Volume per atom, band gap and density of states near the Fermi level of crystals that contain aluminium: calculated values

Below are calculated values of volume per atom, band gap and density of states near the Fermi level for 13 crystals that contain aluminium. All calculations used revPBE in Quantum ESPRESSO. revPBE usually gives volumes slightly larger than measured, and so densities slightly too low.

```
crystal	volume per atom (Å³)	band gap (eV)	DOS within 0.2 eV of the Fermi level (states/eV per atom)
Mg2AlPd (F-43m)	17.24	0.000	0.3
AlPd (CsCl type)	14.75	0.000	0.3
Al2Ga (I4/mmm)	17.33	0.000	0.4
AlNi (CsCl type)	12.32	0.000	0.4
NbAl2 (P6/mmm)	16.49	0.000	0.6
La2AlPtSi2 (Imm2)	23.05	0.000	0.6
TaAl (R-3m)	17.51	0.000	0.6
AlMo (R-3m)	15.78	0.000	0.6
La2AlPtPb2 (Imm2)	28.59	0.000	0.7
NbAl (R-3m)	17.57	0.000	0.7
AlRu (CsCl type)	13.70	0.000	0.8
TiAl (R-3m)	17.08	0.000	1.1
Nb3AlPtMo3 (R3)	16.59	0.000	1.2
```

The volume per atom ranges from 12.32 Å³ for AlNi to 28.59 Å³ for La2AlPtPb2. The data give no clear link between the density of states near the Fermi level and the volume per atom.